Below are 15 films with (11-20) faces. Their surface energy, minimum direct gap, mean nearest-neighbour distance and ionisation energy come from r2SCAN calculations carried out in the unnamed plane-wave code.

| crystal | crystal structure | film | surface energy (J/m²) | minimum direct gap (eV) | mean nearest-neighbour distance (Å) | ionisation energy (eV) |
|---|---|---|---|---|---|---|
| Al2InN3(11-20) | P3m1 | 4.9 Å | 1.9 | 1.14 | 1.8660 | 5.11 |
| YAlInN3(11-20) | P3m1 | 8.1 Å | 1.8 | 1.35 | 2.0379 | 4.04 |
| HfCdO3(11-20) | R3c | 11.0 Å | 1.4 | 2.79 | 2.0534 | 6.55 |
| Si3Ge2SnC2(11-20) | P3m1 | 9.0 Å | 0.8 | 0.32 | 2.0808 | 4.89 |
| GeSn5C4(11-20) | R3m | 3.7 Å | 0.9 | 0.91 | 2.1139 | 5.04 |
| GaInSbN(11-20) | R3m | 7.7 Å | 0.3 | 0.37 | 2.1366 | 4.66 |
| Al5As3P2(11-20) | R3m | 4.0 Å | 0.7 | 2.53 | 2.3373 | 6.08 |
| Zn2Cd2SeS3(11-20) | R3m | 4.0 Å | 0.4 | 2.67 | 2.3465 | 6.21 |
| Al4SbAsP2(11-20) | R3m | 4.1 Å | 0.6 | 2.30 | 2.3471 | 5.89 |
| Zn2Cd2HgS5(11-20) | R3m | 6.0 Å | 0.4 | 2.24 | 2.3817 | 6.24 |
| ZnSe(11-20) | wurtzite | 6.0 Å | 0.4 | 2.81 | 2.3955 | 6.18 |
| AlGa2InSb4(11-20) | R3m | 11.0 Å | 0.5 | 0.86 | 2.6700 | 4.81 |
| AlGa2In2Sb5(11-20) | R3m | 9.0 Å | 0.5 | 1.23 | 2.6997 | 4.85 |
| Cd2Hg2Te3Se(11-20) | R3m | 4.6 Å | 0.2 | 1.81 | 2.7000 | 5.47 |
| SnPbTeS(11-20) | R3m | 6.6 Å | 0.4 | 0.77 | 2.7171 | 4.51 |

- Crystals with a larger minimum direct gap mostly have a higher ionisation energy as well.
- For YAlInN3(11-20) and Si3Ge2SnC2(11-20), the minimum direct gap is 1.35 eV and 0.32 eV, and the ionisation energy is 4.04 eV and 4.89 eV. Here the crystal with the larger minimum direct gap has the lower ionisation energy, against the tendency.
- Averaged over the 3 crystals that contain zinc, the minimum direct gap is 2.57 eV. For the remaining crystals the mean is 1.36 eV.
- Among these crystals, Si3Ge2SnC2(11-20) has the smallest minimum direct gap, 0.32 eV, while that of ZnSe(11-20) is largest, 2.81 eV.